### Mean nearest-neighbour distance and density for crystals of space group F-43m, as calculated

For 8 crystals of space group F-43m, the table gives the mean nearest-neighbour distance and density. These are calculated values, obtained with PBEsol in GPAW. The mean atomic mass is fixed by the composition, so it is given here without any calculation.

| crystal | mean atomic mass (u) | mean nearest-neighbour distance (Å) | density (g/cm³) |
|---|---|---|---|
| AlCu2Au | 88 | 2.6110 | 10.635 |
| MgZnIr4O8 | 70 | 2.0464 | 10.203 |
| TiAlNi4 | 52 | 2.4589 | 7.212 |
| MgZnRh4O8 | 45 | 2.0160 | 6.700 |
| Li2PdSb | 61 | 2.7306 | 6.412 |
| Co5CuO8 | 35 | 1.8983 | 6.260 |
| MgZnCo4O8 | 32 | 1.9129 | 5.719 |
| Al2AsP | 40 | 2.3991 | 3.057 |

In most of the table, the density grows with the mean atomic mass, so that a higher mean atomic mass tends to come with a higher density. Li2PdSb and TiAlNi4 go against the tendency. Although the mean atomic mass of Li2PdSb is higher (61 u versus 52 u), its density is lower than that of TiAlNi4 (6.412 g/cm³ versus 7.212 g/cm³). Li2PdSb is less dense than TiAlNi4 because its atoms take up more room, 15.7 Å³ per atom against 11.9 Å³. This more than makes up for their greater mass. The density ranges from 3.057 g/cm³ for Al2AsP up to 10.635 g/cm³ for AlCu2Au. The series MgZnCo4O8 5.719 g/cm³, MgZnRh4O8 6.700 g/cm³, MgZnIr4O8 10.203 g/cm³ differs in one element only, taken from successive rows of one group. The density rises at every step.

It should be remembered that not all of these crystals are known to be makeable. Calculations of this kind cannot settle that, and some exist only on paper.